Crystals of space group P4/mbm that contain indium, with calculated lattice parameter a and net spin moment per atom

Using VASP and PBE+U, the lattice parameter a and net spin moment per atom were calculated for 9 crystals of space group P4/mbm that contain indium. The results are tabulated below. The mean atomic mass is not a calculated result but follows directly from the chemical formula.

```
crystal   mean atomic mass (u)  a (Å)  net moment per atom (μB)
Eu2InAu2                 162.5  8.098                     2.901
Gd2InAg2                 129.0  7.902                     3.032
Gd2InGe2                 114.9  7.500                     0.000
Eu2Zn2In                 109.9  8.120                     2.929
Eu2InCo2                 107.3  7.166                     2.392
Eu2InNi2                 107.2  7.300                     2.809
Eu2InSi2                  95.0  7.336                     0.000
GdIn2Cu9                  79.9  8.508                     0.000
EuIn2Ni9                  75.8  8.278                     0.337
```

The lattice parameter a and the mean atomic mass appear to be unrelated for the crystals considered here.